Mean nearest-neighbour distance, minimum optical phonon frequency and maximum zone-centre phonon frequency without LO shift of crystals of three elements

Tabulated are calculated mean nearest-neighbour distance, minimum optical phonon frequency and maximum zone-centre phonon frequency without LO shift (PET-OMat-S, UPET) for 19 crystals of three elements.

```json
[
  {"crystal": "KClO4", "structure": "F-43m", "mean nearest-neighbour distance (Å)": 1.756, "min. optical phonon at Γ (cm⁻¹)": -75.92, "max. phonon at Γ, no LO shift (cm⁻¹)": 1016},
  {"crystal": "Co3Ni5B4", "structure": "Amm2", "mean nearest-neighbour distance (Å)": 2.087, "min. optical phonon at Γ (cm⁻¹)": 135.57, "max. phonon at Γ, no LO shift (cm⁻¹)": 540},
  {"crystal": "Al4SiC2", "structure": "R3m", "mean nearest-neighbour distance (Å)": 2.135, "min. optical phonon at Γ (cm⁻¹)": 90.21, "max. phonon at Γ, no LO shift (cm⁻¹)": 806},
  {"crystal": "HfTi3C4", "structure": "C2/m", "mean nearest-neighbour distance (Å)": 2.174, "min. optical phonon at Γ (cm⁻¹)": 186.90, "max. phonon at Γ, no LO shift (cm⁻¹)": 701},
  {"crystal": "HfTa3C4", "structure": "P4/mmm", "mean nearest-neighbour distance (Å)": 2.243, "min. optical phonon at Γ (cm⁻¹)": 109.45, "max. phonon at Γ, no LO shift (cm⁻¹)": 622},
  {"crystal": "Co3Ni2Cu3", "structure": "P-6m2", "mean nearest-neighbour distance (Å)": 2.315, "min. optical phonon at Γ (cm⁻¹)": -71.96, "max. phonon at Γ, no LO shift (cm⁻¹)": 312},
  {"crystal": "CoPtSi2", "structure": "Pmn2_1", "mean nearest-neighbour distance (Å)": 2.342, "min. optical phonon at Γ (cm⁻¹)": 83.29, "max. phonon at Γ, no LO shift (cm⁻¹)": 468},
  {"crystal": "NaLiS2", "structure": "P3m1", "mean nearest-neighbour distance (Å)": 2.463, "min. optical phonon at Γ (cm⁻¹)": -49.62, "max. phonon at Γ, no LO shift (cm⁻¹)": 450},
  {"crystal": "NaGaS2", "structure": "I4/mcm", "mean nearest-neighbour distance (Å)": 2.513, "min. optical phonon at Γ (cm⁻¹)": 59.84, "max. phonon at Γ, no LO shift (cm⁻¹)": 374},
  {"crystal": "Zn3Ni3Ge2", "structure": "Pm", "mean nearest-neighbour distance (Å)": 2.548, "min. optical phonon at Γ (cm⁻¹)": 86.26, "max. phonon at Γ, no LO shift (cm⁻¹)": 230},
  {"crystal": "Fe2NiAg", "structure": "P3m1", "mean nearest-neighbour distance (Å)": 2.550, "min. optical phonon at Γ (cm⁻¹)": -77.86, "max. phonon at Γ, no LO shift (cm⁻¹)": 277},
  {"crystal": "NiAgIr2", "structure": "P3m1", "mean nearest-neighbour distance (Å)": 2.622, "min. optical phonon at Γ (cm⁻¹)": 26.67, "max. phonon at Γ, no LO shift (cm⁻¹)": 265},
  {"crystal": "Cu4Ag3Rh", "structure": "Pmm2", "mean nearest-neighbour distance (Å)": 2.643, "min. optical phonon at Γ (cm⁻¹)": 86.48, "max. phonon at Γ, no LO shift (cm⁻¹)": 213},
  {"crystal": "Ge2SnPb", "structure": "P-4m2", "mean nearest-neighbour distance (Å)": 2.727, "min. optical phonon at Γ (cm⁻¹)": 35.29, "max. phonon at Γ, no LO shift (cm⁻¹)": 203},
  {"crystal": "Sc2Ta2Al3", "structure": "P6/mmm", "mean nearest-neighbour distance (Å)": 2.730, "min. optical phonon at Γ (cm⁻¹)": 100.26, "max. phonon at Γ, no LO shift (cm⁻¹)": 447},
  {"crystal": "ZnAg2Ge", "structure": "F-43m", "mean nearest-neighbour distance (Å)": 2.839, "min. optical phonon at Γ (cm⁻¹)": 58.81, "max. phonon at Γ, no LO shift (cm⁻¹)": 121},
  {"crystal": "Sc2Ag2Sn", "structure": "P4/mbm", "mean nearest-neighbour distance (Å)": 2.861, "min. optical phonon at Γ (cm⁻¹)": 50.05, "max. phonon at Γ, no LO shift (cm⁻¹)": 228},
  {"crystal": "BaZrPt4", "structure": "F-43m", "mean nearest-neighbour distance (Å)": 2.902, "min. optical phonon at Γ (cm⁻¹)": -43.98, "max. phonon at Γ, no LO shift (cm⁻¹)": 204},
  {"crystal": "NaHgSb", "structure": "P4/nmm", "mean nearest-neighbour distance (Å)": 3.093, "min. optical phonon at Γ (cm⁻¹)": 37.84, "max. phonon at Γ, no LO shift (cm⁻¹)": 145}
]
```

Among these crystals, NaHgSb shows the largest mean nearest-neighbour distance and KClO4 the smallest, with 3.093 Å and 1.756 Å. Mean nearest-neighbour distance and maximum zone-centre phonon frequency without LO shift tend to move in opposite directions across the table. Compared with Zn3Ni3Ge2, Sc2Ta2Al3 has a larger mean nearest-neighbour distance, 2.730 Å against 2.548 Å, but a higher maximum zone-centre phonon frequency without LO shift, 447 cm⁻¹ against 230 cm⁻¹. Sc2Ag2Sn likewise departs from the trend relative to Ge2SnPb, combining a larger mean nearest-neighbour distance (2.861 Å vs. 2.727 Å) with a higher maximum zone-centre phonon frequency without LO shift (228 cm⁻¹ vs. 203 cm⁻¹). Where the phonon table shows a negative frequency, the mode is imaginary and the structure is unstable in this form.